## A table of crystals that contain iron with volume per atom, maximum atomic spin moment and density

The table below has 10 crystals that contain iron in it. The columns are volume per atom, maximum atomic spin moment and density. None of it is measured. It all comes from PBE runs in GPAW.

```
crystal	volume per atom (Å³)	max. spin moment of an atom (μB)	density (g/cm³)
FeNi2Pt (C2/m)	12.57	2.80	12.2
FeW3B8 (P3m1)	8.88	1.47	10.8
MnFeNi3Pd3 (P4mm)	13.12	3.47	9.6
FeCo3 (P4/mmm)	11.23	2.59	8.6
FeCu3 (Fm-3m)	12.18	2.77	8.4
Fe2Co (Cmme)	11.54	2.53	8.2
Ta2FeO6 (P4_2/mnm)	11.86	3.51	8.0
Fe4N (Pm-3m)	11.03	2.94	7.2
GeFe2O4 (spinel)	10.88	3.52	5.4
AlFeAs2O6 (R3m)	12.72	3.95	4.3
```

Now compare the maximum atomic spin moment with the density. A larger maximum atomic spin moment mostly comes with a lower density. Here's an exception. The maximum atomic spin moment of FeNi2Pt, 2.80 μB, is larger than the 2.53 μB of Fe2Co. Even so, the density of FeNi2Pt is higher: 12.2 g/cm³, where Fe2Co has 8.2 g/cm³. The maximum atomic spin moment runs from 1.47 μB for FeW3B8 up to 3.95 μB for AlFeAs2O6.

With PBE, volumes are usually slightly too large. That makes the densities slightly too low.